### Crystals that contain gallium: band gap and extinction coefficient at 193 nm

I ran PBEsol calculations in GPAW for 12 crystals that contain gallium, and the table collects their band gap and extinction coefficient at 193 nm. The mean atomic mass needs no calculation and follows directly from each formula.

```
crystal              band gap (eV)  mean atomic mass (u)  extinction coefficient at 193 nm
AlGaAu2Se4 (I-4)               0.0                   101                              1.83
GaCuSe2 (I-42d)                0.1                    73                              2.08
AlGa3Te2Se2S2 (P1)             1.7                    71                              2.08
GaInS2 (I4/mcm)                0.0                    62                              1.98
AgGaS2 (I4/mcm)                0.0                    60                              2.11
VMnGaNi (F-43m)                0.0                    59                              1.80
AlGa2Ag3S6 (P31c)              1.0                    57                              2.23
Mg4GaInAg2S8 (Amm2)            1.8                    47                              1.76
Li2GaRh (F-43m)                0.0                    47                              1.16
Li8AlGa3Rh4 (P-43m)            0.0                    44                              1.11
Li4AlGaRh2 (P-4m2)             0.0                    41                              1.12
Li8Al3GaRh4 (P-43m)            0.0                    39                              1.12
```

Crystals with a higher extinction coefficient at 193 nm mostly have a higher mean atomic mass as well, though not in every case. One exception is AlGa2Ag3S6: its extinction coefficient at 193 nm is higher than that of AlGaAu2Se4 (2.23 against 1.83), yet its mean atomic mass is lower (57 u against 101 u).